Table of band gap and effective electron mass for crystals that contain antimony

This entry lists 18 crystals that contain antimony together with their band gap and effective electron mass, which I obtained from mBJ calculations in VASP. I used structures relaxed with PBE as input for these calculations. The mean atomic mass is not a result of the calculations. It follows directly from the formula.

```
crystal          structure  mean atomic mass (u)  band gap (eV)  electron mass (mₑ)
CsSbH2O4              P2_1                  40.1            4.9                1.03
KSbO3                  R-3                  41.8            4.4                0.67
TaNbSb2O10              P1                  48.4            3.2                0.92
Na2Sr6BiSbO12          R-3                  49.7            3.4                1.12
K2BiSbO6                R3                  50.5            2.7                0.83
TaSbO5                C2/m                  54.7            2.9                0.42
TaSbO5                Cmmm                  54.7            2.1                0.29
TaSbO5                  Cc                  54.7            3.2                0.74
Al3SbAs2              P3m1                  58.8            1.3                0.15
Al8Bi2SbAs5          I-42m                  70.6            1.1                0.14
Ga6SbAs4P               R3                  72.6            1.1                0.09
Ga4SbAs2P               Pm                  72.7            0.5                0.08
Al2Ga3Sb2As3          Imm2                  73.1            1.1                0.09
Al2InSbAs2            Imm2                  73.4            1.0                0.10
AlIn3Sb2P2              Cm                  84.6            0.7                0.08
In4SbAsP2            P-42m                  89.7            0.4                0.05
In2SbP                  Cm                  95.6            0.3                0.04
GaSb           zinc blende                  95.7            0.5                0.03
```

In this set the effective electron mass is smallest for GaSb (0.03 mₑ) and largest for Na2Sr6BiSbO12 (1.12 mₑ). I see the mean atomic mass and the effective electron mass moving in opposite directions in most cases: a crystal with a higher mean atomic mass usually has a smaller effective electron mass. An exception I find is Na2Sr6BiSbO12, whose mean atomic mass (49.7 u) is higher than that of KSbO3 (41.8 u) while its effective electron mass (1.12 mₑ) is larger than that of KSbO3 (0.67 mₑ). For the 8 entries that contain oxygen, the mean effective electron mass comes to 0.75 mₑ, compared with 0.09 mₑ for all others.